# Outward shift of the neighbours and gap between filled and empty levels of point defects in crystals that contain gallium

This covers 14 point defects in crystals that contain gallium. For each one the table gives outward shift of the neighbours and gap between filled and empty levels, calculated with PBE in Quantum ESPRESSO 7.5.

| crystal | crystal structure | defect | mean outward shift of neighbours (Å) | gap between filled and empty levels (eV) |
|---|---|---|---|---|
| GaIn2SbAs2 | Imm2 | Sb-on-As antisite, cell of 30 atoms | 0.135 | 0.000 |
| GaIn3As4 | P-43m | As-on-Ga antisite, cell of 32 atoms | 0.111 | 0.348 |
| AlGaIn4P6 | Pm | Al-on-P antisite (next to 1 Ga and 3 In), cell of 24 atoms | 0.087 | 0.000 |
| AlGaIn2N4 | I-42m | Ga-on-Al antisite, cell of 32 atoms | 0.055 | 0.560 |
| Ga3AlN4 | P-43m | Ga-on-Al antisite, cell of 32 atoms | 0.055 | 2.029 |
| AlGa5P6 | P3m1 | P-on-Ga antisite (site 2 of 5), cell of 36 atoms | 0.042 | 0.252 |
| AlGa2As2P | P3m1 | Ga-on-As antisite (next to 4 Ga), cell of 24 atoms | 0.018 | 0.000 |
| GaInN2 | Pmc2_1 | N vacancy (site 2 of 2), cell of 31 atoms | 0.005 | 0.000 |
| Ga4GeO8 | C2/m | O vacancy (next to 2 Ga and 1 Ge), cell of 25 atoms | −0.019 | 0.921 |
| Al5GaN6 | Cm | N vacancy (site 4 of 6), cell of 23 atoms | −0.061 | 0.000 |
| GaInO3 | R32 | Ga-on-In antisite, cell of 40 atoms | −0.113 | 1.420 |
| Ga3As2P | P3m1 | As vacancy (site 1 of 2), cell of 23 atoms | −0.163 | 0.000 |
| ScAlGa2O6 | Cm | O vacancy (next to 1 Ga and 2 Sc), cell of 29 atoms | −0.186 | 2.610 |
| Ga3SbAsP | P3m1 | As vacancy, cell of 23 atoms | −0.193 | 0.000 |

Outward shift of the neighbours and gap between filled and empty levels don't seem related here. Neither one tells you much about the other. The As vacancy in Ga3SbAsP has the smallest outward shift of the neighbours here, −0.193 Å. At the other end is the Sb-on-As antisite in GaIn2SbAs2, with 0.135 Å. Of these crystals, 3 contain oxygen. Their mean outward shift of the neighbours is −0.106 Å, against 0.008 Å for the rest.